For 6 sulfur-doped crystals I ran LDA calculations in CP2K. The table gives the resulting maximum atomic spin moment and gap between filled and empty levels. Structural relaxation was done separately, with r2SCAN.

```
crystal	crystal structure	defect	max. spin moment of an atom (μB)	gap between filled and empty levels (eV)
Cu2GeO4	I4_1/amd	S-doped, cell of 28 atoms	0.00	0.00
CsAg2Br3	Cmcm	S-doped, cell of 24 atoms	0.39	0.07
Ge3N4	P31c	S-doped, cell of 28 atoms	0.47	0.00
LaBr3	P6_3/m	S-doped, cell of 24 atoms	0.78	0.40
PbClF	P4/nmm	S-doped, cell of 24 atoms	0.84	0.15
NiBr2	–	S-doped, sheet, cell of 36 atoms	1.30	0.00
```

The maximum atomic spin moment is largest for S-doped NiBr2, with 1.30 μB, and smallest for S-doped Cu2GeO4, with 0.00 μB. I find no clear relation between the maximum atomic spin moment and the gap between filled and empty levels in this table. Crystals that contain bromine (3 of them) show a mean maximum atomic spin moment of 0.82 μB. The others show 0.44 μB.